Net spin moment per atom and volume per atom computed for crystals of space group Pmmm

Calculations with LDA in VASP 6.6.1 give the net spin moment per atom and volume per atom of the 19 crystals of space group Pmmm shown in the table.

| crystal | net moment per atom (μB) | volume per atom (Å³) |
|---|---|---|
| Fe2NiPt | 1.5 | 11.8 |
| VMn2AuO4 | 1.3 | 10.8 |
| Mn2CoPd | 1.3 | 11.6 |
| MnFe2CoNi8 | 1.2 | 10.3 |
| MnFe2Ni8Pt | 1.1 | 10.8 |
| Mn2CoAuO4 | 1.1 | 10.2 |
| Mn2NiAuO4 | 1.1 | 10.2 |
| Co4Ni3Cu | 1.0 | 10.2 |
| FeCoNi4Pt2 | 0.9 | 11.5 |
| CrFeNi4Pt2 | 0.7 | 11.6 |
| FeNi4PdPt2 | 0.7 | 12.0 |
| CoNiCuPt | 0.6 | 11.6 |
| TiFeNi4Pt2 | 0.6 | 11.9 |
| Ni3Pd | 0.5 | 11.2 |
| CoNi4Pt2Ru | 0.3 | 11.7 |
| TaCoAgRu | 0.2 | 13.8 |
| Hf2TiVO8 | 0.1 | 10.9 |
| MgCoO2 | 0.0 | 8.8 |
| CoNiO2 | 0.0 | 8.5 |

- The largest volume per atom in the table belongs to TaCoAgRu, with 13.8 Å³. The smallest belongs to CoNiO2, with 8.5 Å³.
- Within this set, the net spin moment per atom does not follow the volume per atom in any clear way.
- Of the crystals in the table, 6 contain oxygen. Their mean volume per atom is 9.9 Å³, against 11.5 Å³ for the others.
- Compare Mn2CoPd and CoNi4Pt2Ru. Their volumes per atom are close (11.6 Å³ and 11.7 Å³), while their net spin moments per atom are not (1.3 μB and 0.3 μB).